Calculated mean nearest-neighbour distance and maximum zone-centre phonon frequency without LO shift for crystals of space group P6_222

Below are the mean nearest-neighbour distance and maximum zone-centre phonon frequency without LO shift of 9 crystals of space group P6_222, all calculated with PBEsol in GPAW.

```
crystal  mean nearest-neighbour distance (Å)  max. phonon at Γ, no LO shift (cm⁻¹)
SiO2                                   1.625                                1179.9
GeO2                                   1.754                                1028.7
CrSi2                                  2.458                                 481.8
WSi2                                   2.565                                 420.1
MoSi2                                  2.554                                 416.4
TaSi2                                  2.569                                 410.7
ZnTe                                   2.659                                 203.2
CdTe                                   2.827                                 170.7
MoPb2                                  2.948                                 156.3
```

There is a tendency for a higher maximum zone-centre phonon frequency without LO shift to come with a smaller mean nearest-neighbour distance. WSi2 doesn't follow this. Its maximum zone-centre phonon frequency without LO shift is higher than that of MoSi2 (420.1 cm⁻¹ against 416.4 cm⁻¹), yet its mean nearest-neighbour distance, 2.565 Å, is larger than the 2.554 Å of MoSi2.